Results for films with (11-20) faces: surface energy and work function

This table collects our PBEsol results for the surface energy and work function of 9 films with (11-20) faces. We run all calculations in CP2K.

| crystal | crystal structure | film | surface energy (J/m²) | work function (eV) |
|---|---|---|---|---|
| NaCrSe2(11-20) | R-3m | 5.6 Å | 0.8 | 4.06 |
| MoC(11-20) | WC type | 8.7 Å | 3.8 | 4.44 |
| HfMoN2(11-20) | P-6m2 | 8.9 Å | 1.7 | 3.94 |
| Ta2GaC(11-20) | P6_3/mmc | 6.2 Å | 2.9 | 3.93 |
| TaInSe2(11-20) | P-6m2 | 10.2 Å | 0.9 | 4.26 |
| Li5In4(11-20) | P-3m1 | 9.4 Å | 0.7 | 3.91 |
| CrAgS2(11-20) | R3m | 3.5 Å | 0.6 | 4.93 |
| AlWN2(11-20) | P3m1 | 4.5 Å | 1.8 | 3.45 |
| Ba2SrSi6(11-20) | P-3m1 | 8.0 Å | 0.6 | 3.49 |

The surface energy does not follow the work function in any clear way in this set. The work function of Ta2GaC(11-20) is 3.93 eV and that of Li5In4(11-20) is 3.91 eV, almost the same, yet the surface energy differs clearly, 2.9 J/m² against 0.7 J/m².